Calculated lattice parameter a, lattice parameter b and maximum atomic spin moment for crystals of space group F222

Each row is one of 7 crystals of space group F222. The columns give the lattice parameter a, lattice parameter b and maximum atomic spin moment. These are calculated values, obtained with PBE+U in VASP 6.6.1.

| crystal | a (Å) | b (Å) | max. spin moment of an atom (μB) |
|---|---|---|---|
| Mn5CdO8 | 8.304 | 8.387 | 4.6 |
| Mn3Cr3Ag4O12 | 6.068 | 9.703 | 4.4 |
| Na4Cr3Fe3O12 | 5.981 | 9.063 | 4.2 |
| Na4Mn3Cr3O12 | 5.963 | 8.980 | 3.7 |
| Li4Sc3Mn3O12 | 5.735 | 9.493 | 3.7 |
| RbK2Co2O4 | 5.960 | 11.437 | 2.8 |
| Li4V3Zn3O12 | 5.496 | 10.108 | 1.0 |

Sorting by lattice parameter a roughly sorts by maximum atomic spin moment too. Crystals with a larger lattice parameter a mostly have a larger maximum atomic spin moment. One exception is RbK2Co2O4. It has a larger lattice parameter a than Li4Sc3Mn3O12 (5.960 Å against 5.735 Å), but its maximum atomic spin moment is smaller (2.8 μB against 3.7 μB).